Table of density and mean nearest-neighbour distance for crystals of space group Cm

The table holds calculated density and mean nearest-neighbour distance. It covers 14 crystals of space group Cm. The calculations used PET-OMat-S in UPET 0.3.1. Unlike the other columns, the mean atomic mass follows from the formula.

| crystal | mean atomic mass (u) | density (g/cm³) | mean nearest-neighbour distance (Å) |
|---|---|---|---|
| Ga5InAs3P3 | 65.09 | 4.7 | 2.4353 |
| AlGaAsN | 46.41 | 4.7 | 2.0822 |
| B4SbN3 | 25.88 | 3.9 | 1.5753 |
| Na2Au2GePb | 119.96 | 8.4 | 2.8066 |
| Al2InB3Sb6 | 77.65 | 5.2 | 2.4215 |
| ZnCdSeS | 72.21 | 4.8 | 2.4484 |
| Al2Ga2AsP3 | 45.16 | 3.5 | 2.3944 |
| Ge3Sn | 84.15 | 5.2 | 2.5409 |
| SiGe2SnS5 | 50.26 | 3.7 | 2.3537 |
| Zn3Cd3TeSe3S2 | 80.17 | 5.1 | 2.5104 |
| ZrHfO4 | 55.62 | 6.2 | 2.0075 |
| In8Sb3As5 | 103.65 | 5.3 | 2.7141 |
| VBiSe4 | 95.97 | 6.0 | 2.5602 |
| TaNb2Al7Co2 | 56.13 | 6.1 | 2.6477 |

- Of all entries, Na2Au2GePb has the highest density: 8.4 g/cm³. At the other end is Al2Ga2AsP3, with 3.5 g/cm³.
- In most cases a higher density goes with a higher mean atomic mass. This is a tendency, not a law.
- Not every pair fits. For ZrHfO4 the density is 6.2 g/cm³ and the mean atomic mass is 55.62 u. For Zn3Cd3TeSe3S2 they are 5.1 g/cm³ and 80.17 u. The mean atomic mass of ZrHfO4 is lower, although its density is higher.
- Why is Zn3Cd3TeSe3S2 less dense than ZrHfO4 despite its heavier atoms? The volume per atom of Zn3Cd3TeSe3S2 is 26.3 Å³. For ZrHfO4 it is 14.9 Å³. Density equals mean atomic mass divided by volume per atom, and the volume difference outweighs the mass difference.
- VBiSe4 and TaNb2Al7Co2 have nearly the same density: 6.0 g/cm³ and 6.1 g/cm³. Their mean atomic mass differs clearly: 95.97 u and 56.13 u.
- Split the table. The 3 crystals that contain gallium average 4.3 g/cm³ in density. The others average 5.4 g/cm³.

Some of these crystals exist only as calculations. Whether all of them can be made is not shown here.